Listed here are the mean nearest-neighbour distance, density and minimum direct gap of 6 crystals that contain arsenic, as obtained from HISS+SOC calculations run in the unnamed plane-wave code.

| crystal | structure | mean nearest-neighbour distance (Å) | density (g/cm³) | minimum direct gap (eV) |
|---|---|---|---|---|
| Ga5As4P | Imm2 | 2.41 | 5.148 | 2.021 |
| MgAs2O6 | C2/m | 1.70 | 4.048 | 6.246 |
| Al3Ga2InAs6 | P3m1 | 2.46 | 4.638 | 1.449 |
| AlIn3As4 | P3m1 | 2.55 | 5.256 | 1.144 |
| In5As4P | Imm2 | 2.59 | 5.506 | 0.878 |
| Al5As4P | Imm2 | 2.42 | 3.489 | 2.355 |

The highest density in the table belongs to In5As4P, at 5.506 g/cm³. The lowest belongs to Al5As4P, at 3.489 g/cm³. Crystals with a larger minimum direct gap mostly have a lower density. The tendency does not hold for Ga5As4P and Al3Ga2InAs6. With 2.021 eV against 1.449 eV, Ga5As4P has the larger minimum direct gap, but with 5.148 g/cm³ against 4.638 g/cm³, its density is higher. Going down a group in the series Al5As4P 3.489 g/cm³, Ga5As4P 5.148 g/cm³, In5As4P 5.506 g/cm³, the density increases at every step.